## Crystals that contain aluminium: volume per atom, Young's modulus and Debye temperature

We report the volume per atom, Young's modulus and Debye temperature of 16 crystals that contain aluminium, calculated at the PET-MAD-S 1.6 level with UPET. The formula alone determines the mean atomic mass listed in the table.

```
crystal,structure,volume per atom (Å³),Young's modulus (GPa),mean atomic mass (u),elastic Debye temperature (K)
AlCuTe2,R3m,27.529,58,86.43,226.82
Al3In,Cu3Au type,18.255,42,48.94,234.82
AlCd2AgS4,Pmn2_1,23.275,49,60.99,237.23
GaAlSb2,P3m1,29.230,74,85.06,264.24
Al2GaSb2As,Imm2,27.088,79,73.69,290.47
Al4InSb2As3,Cm,26.543,79,69.10,298.79
AlIn2AsP2,P3m1,24.760,83,65.58,307.41
AlPt3,Cu3Au type,14.800,239,153.06,312.07
Nb6AlAs,Pm-3,17.251,167,82.42,366.47
Al2AsP,P2_1/m,22.452,99,39.96,425.23
ScAlIn2N4,P3m1,13.981,159,44.70,467.41
Al4RuOs,Pmc2_1,13.927,256,66.54,494.28
Ta3Al2C5,C2/m,10.533,476,65.69,653.37
LuAl3C3,P6_3/mmc,12.073,320,41.71,703.45
ScAlGaN3,Imm2,9.677,361,30.61,816.24
Al4PN3,P-43m,12.604,253,22.62,827.50
```

Across the set, Debye temperature spans 226.82 K (AlCuTe2) to 827.50 K (Al4PN3). Where the Debye temperature is higher, the Young's modulus is usually higher too. An exception is Al4PN3, whose Debye temperature of 827.50 K exceeds that of Ta3Al2C5 (653.37 K), yet whose Young's modulus (253 GPa) is lower than that of Ta3Al2C5 (476 GPa). A mean Debye temperature of 703.72 K is found for the 3 crystals that contain nitrogen. The remaining crystals average 370.36 K.